We ran LDA calculations in VASP for 6 sheets that contain niobium. The table shows the resulting density of states near the Fermi level and work function. Before these calculations, all structures had been relaxed with r2SCAN+D3(BJ).

```
crystal         form  DOS within 0.2 eV of the Fermi level (states/eV per atom)  work function (eV)
HfTaNb2S8   2 layers                                                        0.4                 5.7
Nb2PdSe2S4  2 layers                                                        0.2                 5.6
NbW2S6      2 layers                                                        0.3                 6.0
NbS2        4 layers                                                        0.9                 6.4
Nb2PdS6     2 layers                                                        0.2                 5.9
NbMoS4      2 layers                                                        0.5                 6.3
```

A larger work function mostly goes with a higher density of states near the Fermi level here. An example against the trend: NbW2S6 has a work function of 6.0 eV, HfTaNb2S8 one of 5.7 eV. The density of states near the Fermi level of NbW2S6 is 0.3 states/eV per atom, which is lower than 0.4 states/eV per atom for HfTaNb2S8.